### Values of maximum atomic spin moment, ionisation energy and electron affinity for sheets that contain chlorine

For each of 8 sheets that contain chlorine, the table gives the maximum atomic spin moment, ionisation energy and electron affinity as calculated with r2SCAN in VASP 6.6.1. The geometries were taken from a prior relaxation with PBEsol.

| crystal | max. spin moment of an atom (μB) | ionisation energy (eV) | electron affinity (eV) |
|---|---|---|---|
| FeClO | 4.101 | 6.9 | 6.446 |
| CuCl2 | 0.548 | 7.0 | 6.202 |
| VCrCl6 | 2.954 | 6.6 | 5.747 |
| TiMnCl6 | 4.444 | 6.8 | 5.704 |
| NiCl2O8 | 1.703 | 8.7 | 5.628 |
| VClO | 1.859 | 5.6 | 5.527 |
| TiCrCl6 | 3.096 | 5.6 | 5.239 |
| MgFeBr3Cl | 3.562 | 5.6 | 5.116 |

The table shows a broad positive relation between electron affinity and ionisation energy: a larger electron affinity usually accompanies a higher ionisation energy. The trend does not hold for FeClO relative to NiCl2O8: electron affinity 6.446 eV against 5.628 eV, ionisation energy 6.9 eV against 8.7 eV. The crystal with the larger electron affinity thus has the lower ionisation energy. FeClO has the largest electron affinity in the table, 6.446 eV. The smallest is that of MgFeBr3Cl, 5.116 eV.